# Calculated volume per atom, lattice parameter c and formation energy for crystals of space group Cmm2

For 10 crystals of space group Cmm2, we calculated the volume per atom, lattice parameter c and formation energy with LDA, using the unnamed plane-wave code. The results are given below. No calculation enters the mean atomic mass, which is fixed by the chemical formula.

\begin{tabular}{lrrrr}
\hline
crystal & volume per atom (Å³) & c (Å) & mean atomic mass (u) & formation energy (eV/atom) \\
\hline
WSiGe2O8 & 9.39 & 5.928 & 40 & -2.227 \\
HfSiGe2O8 & 9.54 & 5.824 & 40 & -2.631 \\
ZrSiGe2O8 & 9.60 & 5.844 & 33 & -2.603 \\
FeCu3Se2S2 & 18.18 & 5.256 & 59 & -0.284 \\
Ga2In2SbP3 & 24.00 & 5.802 & 73 & -0.190 \\
ZnSn5Se6 & 24.93 & 3.888 & 94 & -0.304 \\
CdSn5Se6 & 25.48 & 3.873 & 98 & -0.300 \\
MgSn5Se6 & 25.54 & 3.899 & 91 & -0.401 \\
Ga2In2Sb3P & 28.23 & 6.117 & 96 & -0.101 \\
ZnCd3Te2Se2 & 28.39 & 6.084 & 102 & -0.449 \\
\hline
\end{tabular}

Ordering the crystals by lattice parameter c does not produce a recognizable trend in the formation energy.